### Results for point defects in crystals that contain nickel: density of states near the Fermi level and maximum atomic spin moment

Listed below are the density of states near the Fermi level and maximum atomic spin moment of 15 point defects in crystals that contain nickel, each of them calculated at the PBEsol level with FLEUR.

| crystal | crystal structure | defect | DOS within 0.4 eV of the Fermi level (states/eV per atom) | max. spin moment of an atom (μB) |
|---|---|---|---|---|
| ZrNi5 | F-43m | 20% Ag | 0.7 | 0.000 |
| Al4CoNi3 | P4/mmm | 16.7% Pt, +1.5% biaxial strain in the (001) plane | 0.5 | 0.171 |
| InNi3 | Cu3Au type | Sb-doped, cell of 32 atoms | 1.1 | 0.202 |
| Ni2B | I4/mcm | 25% Co | 0.8 | 0.577 |
| Ni | fcc | Mg-doped, cell of 27 atoms | 1.5 | 0.679 |
| Ni2Pd | CdI2 type | 25% Co | 1.4 | 1.830 |
| CoNiPt | P3m1 | 25% Cu | 1.1 | 1.862 |
| Ti4NiRu5 | P4/mmm | 20% Fe | 0.6 | 2.190 |
| YNi5 | P6/mmm | 10% Fe | 1.1 | 2.464 |
| FeNi2 | I4/mmm | 11.1% Co | 1.0 | 2.615 |
| Fe2NiPt | P4/mmm | 25% Co | 0.9 | 2.711 |
| Fe5Ni3Pt2 | P4/mmm | 20% Ru | 1.0 | 2.727 |
| FeNi3 | Cu3Au type | 25% Zn | 0.8 | 2.778 |
| MnFe2Ni5Pt4 | P4mm | 20% Au | 0.9 | 3.397 |
| MnNi | CsCl type | 25% Pt | 0.8 | 3.465 |

In this table, the maximum atomic spin moment and the density of states near the Fermi level do not appear to be related in any clear way. Within this set, MnNi with 25% Pt has the largest maximum atomic spin moment, at 3.465 μB, whereas ZrNi5 with 20% Ag has the smallest maximum atomic spin moment, at 0.000 μB.